## Table of elastic constant C12 and maximum zone-centre phonon frequency without LO shift for crystals of space group P4/mmm

For each of 8 crystals of space group P4/mmm, the table gives the elastic constant C12 and maximum zone-centre phonon frequency without LO shift as calculated with PET-OMat-S in UPET 0.3.1.

| crystal | C12 (GPa) | max. phonon at Γ, no LO shift (cm⁻¹) |
|---|---|---|
| W2MoO9 | 28 | 945.4 |
| Ce2AlFeO6 | 45 | 690.7 |
| WTeO2 | 42 | 683.2 |
| VWN2 | 392 | 455.5 |
| Ti2NiRu | 127 | 332.7 |
| TiAl2Mo | 84 | 302.9 |
| AlCu2Mo | 122 | 296.8 |
| Co2RhW | 213 | 237.4 |

The maximum zone-centre phonon frequency without LO shift and the elastic constant C12 tend to move in opposite directions in this set. Against this trend, VWN2 has an elastic constant C12 of 392 GPa, which is higher than the 122 GPa of AlCu2Mo, although its maximum zone-centre phonon frequency without LO shift of 455.5 cm⁻¹ is higher than the 296.8 cm⁻¹ of AlCu2Mo.